This table gathers change in volume per atom, distance to the site's neighbours and substitution energy for 15 point defects in crystals that contain silicon. All of them came from PET-OMAD-S calculations run in UPET.

```
crystal   crystal structure                                                               defect  change in volume (%)  mean distance to neighbours (Å)  substitution energy (eV)
Ti2SiGe                C2/m                                           Sb-doped, cell of 28 atoms                   3.3                            2.922                       0.6
Pd4Si3Ge                 R3                                           As-doped, cell of 32 atoms                   0.5                            2.825                       0.5
W5Si6Ge4                 Cm                                           Sb-doped, cell of 30 atoms                   1.7                            2.727                       1.5
Mo3Si5Ge               Fmm2                                           Sb-doped, cell of 27 atoms                   2.7                            2.705                       2.1
ZrTi3Si4                 Pm                                           Mg-doped, cell of 32 atoms                   1.0                            2.675                       2.2
SiSn                    R3m                                           Ge-doped, cell of 30 atoms                   0.4                            2.635                      -0.2
TiTaSi4                Amm2                                           Ga-doped, cell of 30 atoms                   0.4                            2.618                       0.1
SiGe                    R3m                                           Pb-doped, cell of 42 atoms                   1.5                            2.616                       1.2
Si5Ge                 P-3m1                                           Sb-doped, cell of 36 atoms                   1.3                            2.563                       0.9
Si                     R-3m  Sb-doped, −2.4% biaxial strain in the (111) plane, cell of 32 atoms                   1.0                            2.541                       1.1
CoNi2Si6               Immm                                           Cu-doped, cell of 36 atoms                  -0.2                            2.443                       0.5
Si5Ge3                  R3m                                           Ga-doped, cell of 32 atoms                   0.1                            2.373                       0.2
Si9Ge5                  R3m                                            P-doped, cell of 42 atoms                  -0.6                            2.334                       0.2
Si3GeC4                P3m1                                           As-doped, cell of 32 atoms                   4.8                            2.195                       2.8
SiC                    Imm2  B-doped, +2.25% biaxial strain in the (110) plane, cell of 32 atoms                   0.5                            1.954                       1.7
```

No crystal in the table exceeded the substitution energy of As-doped Si3GeC4, which came to 2.8 eV, and none fell below the -0.2 eV of Ge-doped SiSn. Broadly, the crystals with the higher substitution energies were also those with the larger changes in volume per atom. A counterexample came from Mg-doped ZrTi3Si4 and Sb-doped Ti2SiGe: with 2.2 eV the substitution energy of Mg-doped ZrTi3Si4 was higher than the 0.6 eV of Sb-doped Ti2SiGe, but its change in volume per atom of 1.0 % was smaller than 3.3 %. The energies given were for neutral defects, measured against the pure elements as the source and sink of atoms.